**Comparison of point defects in crystals that contain oxygen by defect formation energy and gap between filled and empty levels**

Listed are 10 point defects in crystals that contain oxygen together with their defect formation energy and gap between filled and empty levels. The numbers come from calculations with PBE, run in VASP 6.6.1.

| crystal | crystal structure | defect | defect formation energy (eV) | gap between filled and empty levels (eV) |
|---|---|---|---|---|
| Mg2SiO4 | spinel | Mg vacancy, cell of 55 atoms | 7.896 | 0.00 |
| Na5ReO6 | C2/m | Na vacancy (site 3 of 3), cell of 35 atoms | 3.593 | 0.00 |
| Li2MgMn3O8 | R-3m | Mn vacancy, cell of 27 atoms | 8.698 | 0.00 |
| Co3O4 | Fd-3m | N interstitial, cell of 29 atoms | 3.694 | 0.00 |
| AlGa3O6 | Cm | Al vacancy, cell of 39 atoms | 11.871 | 0.05 |
| YAlO3 | R3 | Li interstitial, cell of 41 atoms | 0.157 | 0.30 |
| ZrO2 | fluorite | H interstitial, cell of 25 atoms | 2.850 | 1.49 |
| MgO | Pm-3n | Mg interstitial, cell of 25 atoms | 2.053 | 1.61 |
| ZnSn2O3 | – | O vacancy (next to 1 Sn and 3 Zn), sheet, cell of 35 atoms | 3.293 | 1.82 |
| ZrTi2Pb3O9 | Cmm2 | Zr-on-Ti antisite, cell of 30 atoms | -0.578 | 2.36 |

As a rough rule in this set, the larger the gap between filled and empty levels, the lower the defect formation energy, with some pairs breaking the pattern. A case that breaks the pattern is the O vacancy in ZnSn2O3. Its gap between filled and empty levels of 1.82 eV is larger than the 0.30 eV of the Li interstitial in YAlO3, and yet its defect formation energy, at 3.293 eV, is higher than the 0.157 eV of the Li interstitial in YAlO3. Likewise, the Al vacancy in AlGa3O6 has a larger gap between filled and empty levels than the Na vacancy in Na5ReO6 (0.05 eV and 0.00 eV), while its defect formation energy of 11.871 eV is higher than the 3.593 eV found for the Na vacancy in Na5ReO6.